### Crystals of space group Cmme: volume per atom and density

None of the numbers in this table were measured. They are the volume per atom and density of 10 crystals of space group Cmme, computed with LDA in VASP.

```
crystal,volume per atom (Å³),density (g/cm³)
InCuS,24.9,4.7
InAgS,27.8,5.1
Sc2GeTe4,27.3,5.8
InCuO,16.2,6.6
InAuS,26.4,7.2
TiMo,15.4,7.8
InAuO,18.9,9.6
CuAuO,14.3,10.7
AlW,15.3,11.4
AgW,15.8,15.3
```

The largest volume per atom belongs to InAgS (27.8 Å³), while CuAuO has the smallest (14.3 Å³). The density and the volume per atom are broadly linked in an inverse way, in that crystals with a higher density mostly show a smaller volume per atom. One exception is Sc2GeTe4. Its density of 5.8 g/cm³ is higher than the 4.7 g/cm³ of InCuS, but its volume per atom, at 27.3 Å³, is larger than that of InCuS, at 24.9 Å³. A larger volume per atom would normally point to a lower density, but Sc2GeTe4 is denser than InCuS all the same. Its heavier atoms, averaging 96 u rather than 70 u, are what tip the balance. The tendency does not hold for AgW and CuAuO either. Here AgW is the crystal with the higher density, 15.3 g/cm³ as opposed to 10.7 g/cm³, while its volume per atom (15.8 Å³) is larger than that of CuAuO (14.3 Å³). Why is AgW denser than CuAuO despite its larger volume per atom? The difference in average atomic mass, 146 u against 92 u, accounts for it fully. Going down a group of the periodic table for one element, as in InCuS 24.9 Å³, InAgS 27.8 Å³, InAuS 26.4 Å³, the volume per atom changes without a uniform trend.